For 10 crystals of space group F-43m that contain sulfur, the band gap and volume per atom were computed with r2SCAN in VASP. The table shows them.

```
crystal    band gap (eV)  volume per atom (Å³)
CsAgMoS4            2.07                  43.8
CsCuMoS4            1.69                  37.6
Mg2SeS              3.48                  24.3
MgIn4CdS8           2.09                  22.9
CdZnS2              1.87                  22.4
Au8S                0.00                  19.8
Be4TeS7             0.00                  19.8
AlMo4S8             0.00                  18.0
Co4NiPdS8           0.00                  14.9
Co4NiCuS8           0.00                  14.7
```

- As a tendency, a larger band gap goes with a larger volume per atom.
- Mg2SeS and CsAgMoS4 go against this. The band gap of Mg2SeS is larger (3.48 eV against 2.07 eV), but its volume per atom is smaller (24.3 Å³ against 43.8 Å³).
- For CsAgMoS4 and MgIn4CdS8, the band gap hardly differs (2.07 eV, 2.09 eV), while the volume per atom does (43.8 Å³, 22.9 Å³).